Point defects in crystals that contain zirconium and their maximum atomic orbital moment and maximum atomic spin moment

The calculations cover 7 point defects in crystals that contain zirconium. They were run with PBEsol+SOC in VASP 6.6.1. The table collects the resulting maximum atomic orbital moment and maximum atomic spin moment. The atomic positions and cells had already been relaxed with r2SCAN.

<table>
<tr><th>crystal</th><th>crystal structure</th><th>defect</th><th>max. orbital moment of an atom (μB)</th><th>max. spin moment of an atom (μB)</th></tr>
<tr><td>BaZrO3</td><td>cubic perovskite</td><td>P-doped, cell of 40 atoms</td><td>0.001</td><td>0.301</td></tr>
<tr><td>ZrP2S6</td><td>P4_2/m</td><td>Pb-doped, cell of 36 atoms</td><td>0.001</td><td>0.254</td></tr>
<tr><td>Zr3TiO8</td><td>I-42m</td><td>Zr vacancy (8-fold site), cell of 23 atoms</td><td>0.004</td><td>0.543</td></tr>
<tr><td>Ba2ZrO4</td><td>I4/mmm</td><td>V-doped, cell of 35 atoms</td><td>0.026</td><td>0.896</td></tr>
<tr><td>ZrGeO4</td><td>I4_1/a</td><td>Ta-doped, cell of 24 atoms</td><td>0.193</td><td>0.650</td></tr>
<tr><td>ZrSiO4</td><td>I4_1/amd</td><td>Ta-doped, cell of 48 atoms</td><td>0.220</td><td>0.678</td></tr>
<tr><td>ZrO2</td><td>P4_2/nmc</td><td>W-doped, cell of 24 atoms</td><td>0.229</td><td>1.444</td></tr>
</table>

The maximum atomic spin moment and the maximum atomic orbital moment tend to go together. A larger maximum atomic spin moment mostly comes with a larger maximum atomic orbital moment. One exception is V-doped Ba2ZrO4 against Ta-doped ZrGeO4. V-doped Ba2ZrO4 has the larger maximum atomic spin moment (0.896 μB against 0.650 μB). Yet its maximum atomic orbital moment is smaller: 0.026 μB against 0.193 μB.